In the table that follows, each of 6 crystals of space group C2/m that contain sulfur is listed with its mean nearest-neighbour distance and formation energy, as calculated in VASP with PBE.

| crystal | mean nearest-neighbour distance (Å) | formation energy (eV/atom) |
|---|---|---|
| Pb2BiPS6 | 2.47 | -0.12 |
| Ga6SbPS4 | 2.55 | -0.28 |
| MnGeS2 | 2.62 | -0.35 |
| Cd5SeS4 | 2.72 | -0.49 |
| Ca4NbSbS8 | 2.57 | -1.27 |
| ZrHfTi2S8 | 2.47 | -1.40 |

The formation energy is highest for Pb2BiPS6, at -0.12 eV/atom, and lowest for ZrHfTi2S8, at -1.40 eV/atom. No clear connection between the mean nearest-neighbour distance and the formation energy can be read from these values.

It should be kept in mind that such calculations cannot tell us whether every one of these crystals can be made. Some are known only on paper.